**Log entry, films with (001) faces that contain oxygen: band gap and mean nearest-neighbour distance**

The table below lists the band gap and mean nearest-neighbour distance of 16 films with (001) faces that contain oxygen, all calculated with PBEsol in VASP.

```
crystal         crystal structure                     film  band gap (eV)  mean nearest-neighbour distance (Å)
CaO(001)                rock salt                   11.9 Å           3.04                                 2.35
CdO(001)                        –  12 Å, Cd at the surface           0.00                                 2.34
Ba2SnO4(001)               I4/mmm                   13.3 Å           2.48                                 2.26
BaLa2HfO6(001)                  –   9 Å, La at the surface           3.01                                 2.17
BaSrVO4(001)                    –  13 Å, Ba at the surface           0.00                                 2.11
ScInO3(001)                  C2/m                    6.6 Å           2.70                                 2.09
ZrO2(001)                  P2_1/c                   10.4 Å           3.53                                 2.02
SbO2(001)                    C2/c                   11.7 Å           0.00                                 1.98
LiFeO2(001)              I4_1/amd                    8.1 Å           0.00                                 1.98
Li2TiNiO4(001)                  –   8 Å, Ni at the surface           0.00                                 1.98
HfO2(001)                P4_2/mnm                    6.4 Å           4.24                                 1.94
Ir2Ru3O10(001)                  –   8 Å, Ir at the surface           0.00                                 1.90
IrWO4(001)                 P2_1/c                   10.4 Å           0.00                                 1.89
CaMoO4(001)                I4_1/a                    5.7 Å           3.63                                 1.86
MgWO4(001)                   P2/c                    9.9 Å           3.17                                 1.85
GeO2(001)                P4_12_12                    5.4 Å           2.20                                 1.70
```

The largest mean nearest-neighbour distance belongs to CaO(001), with 2.35 Å, and the smallest mean nearest-neighbour distance to GeO2(001), with 1.70 Å. Plotting the band gap against the mean nearest-neighbour distance for this set gives no clear pattern. CaO(001) and CdO(001) have nearly the same mean nearest-neighbour distance, 2.35 Å and 2.34 Å, but clearly different values of the band gap, 3.04 eV and 0.00 eV.